### Computed electron affinity, ionisation energy and minimum direct gap for films with (010) faces that contain oxygen

We calculated the electron affinity, ionisation energy and minimum direct gap of 11 films with (010) faces that contain oxygen. The method was HSE06, and the runs were done in VASP. The structures were relaxed beforehand. That was done with PBEsol.

| crystal | crystal structure | film | electron affinity (eV) | ionisation energy (eV) | minimum direct gap (eV) |
|---|---|---|---|---|---|
| Sc2TiSiO7(010) | Cm | 13.0 Å | 1.8 | 7.361 | 5.596 |
| SiO2(010) | Pna2_1 | 10.6 Å | 3.7 | 9.234 | 5.525 |
| Al2O3(010) | Pbcn | 9.6 Å | 3.4 | 7.561 | 4.200 |
| TiO2(010) | Pbcn | 11.0 Å | 4.0 | 8.126 | 4.121 |
| NaHO(010) | P2_1/m | 10.1 Å | 1.3 | 5.293 | 4.112 |
| La2ScInO6(010) | P2_1/c | 8.5 Å | 2.4 | 6.478 | 4.065 |
| LaYSc2O6(010) | Cm | 5.2 Å | 1.3 | 5.185 | 4.014 |
| SiGeO4(010) | Cmmm | 12.3 Å | 5.0 | 8.973 | 4.013 |
| ScAl2InO6(010) | P2_1/c | 5.1 Å | 3.7 | 7.359 | 3.706 |
| CdGeSnO4(010) | – | 10 Å, Ge at the surface | 4.2 | 6.714 | 3.261 |
| AgBiO2(010) | C2/m | 5.3 Å | 3.1 | 5.327 | 2.193 |

The ionisation energy of Sc2TiSiO7(010) is 7.361 eV. That of ScAl2InO6(010) is 7.359 eV, nearly the same. But their electron affinity values, 1.8 eV and 3.7 eV, are clearly apart. The ionisation energy and the electron affinity tend to move together. A higher ionisation energy usually comes with a larger electron affinity. There can be exceptions. Compare Al2O3(010) with CdGeSnO4(010). The ionisation energy is 7.561 eV for Al2O3(010) and 6.714 eV for CdGeSnO4(010). The electron affinity is 3.4 eV for Al2O3(010) and 4.2 eV for CdGeSnO4(010). So here the trend breaks, since the electron affinity of Al2O3(010) is smaller. Group the crystals. The 4 that contain scandium have a mean electron affinity of 2.3 eV. The remaining ones have a mean of 3.5 eV.